For 15 crystals that contain chlorine, the band gaps given here were computed at the HSE06 level using VASP. The crystal structures used here had previously been relaxed with PBE. Unlike the other columns, the mean atomic mass is obtained from the formula rather than from the calculations.

```
crystal,structure,band gap (eV),mean atomic mass (u)
Cd2AsCl,P3m1,0.0,83.8
CdHgPCl,P3m1,0.2,94.9
Cs2Au2I3Cl3,Fmm2,1.7,114.7
Tl2SnPbICl5,Pmmm,1.7,103.9
CuAgCl2,P3m1,2.0,60.6
Cu2BrCl,P3m1,2.2,60.6
CuBiCl4,Cmmm,2.2,69.1
Cs2AgAsCl6,Fm-3m,2.2,66.1
Cu2BrCl,Cm,2.3,60.6
CaPdCl6,R-3,2.3,44.9
AgCl,rock salt,2.4,71.7
Cs2Tl2Cl3F3,R3m,3.2,83.8
K2HCl,R-3m,4.8,28.7
KCdCl3,Pnma,5.0,51.6
YClO,P4/nmm,6.6,46.8
```

In general, the mean atomic mass falls as the band gap rises, though not in every case. A case that does not fit is the comparison of Cs2Tl2Cl3F3 (band gap 3.2 eV, mean atomic mass 83.8 u) with CuAgCl2 (band gap 2.0 eV, mean atomic mass 60.6 u), where the larger band gap is accompanied by a higher mean atomic mass. The band gap is largest for YClO and smallest for Cd2AsCl, with values of 6.6 eV and 0.0 eV respectively.